Calculations with LDA in SIESTA give the densities of states near the Fermi level of the 8 crystals that contain arsenic collected in the table. The crystal structures had been relaxed beforehand with another method, PBEsol. The mean atomic mass needs no calculation of this kind, since it follows from the formula alone.

| crystal | DOS within 0.2 eV of the Fermi level (states/eV per atom) | mean atomic mass (u) |
|---|---|---|
| MnGaFeAs (P2_1) | 0.7 | 63.86 |
| FeNiAs4 (R-3m) | 0.6 | 69.04 |
| SrPt2As2 (P4/nmm) | 0.6 | 125.52 |
| BaPd2As2 (I4/mmm) | 0.4 | 100.00 |
| Au4SiPbAs2P2 (Amm2) | 0.4 | 123.50 |
| AgSnAs (P4_2/mmc) | 0.3 | 100.50 |
| CaRu2AsP (I4mm) | 0.3 | 69.62 |
| InBAsN (R3m) | 0.0 | 53.64 |

The highest density of states near the Fermi level in the table belongs to MnGaFeAs, at 0.7 states/eV per atom, and the lowest to InBAsN, at 0.0 states/eV per atom. There is no obvious connection here between mean atomic mass and density of states near the Fermi level. Although FeNiAs4 and CaRu2AsP are almost alike in mean atomic mass (69.04 u against 69.62 u), they are clearly apart in density of states near the Fermi level, with 0.6 states/eV per atom and 0.3 states/eV per atom.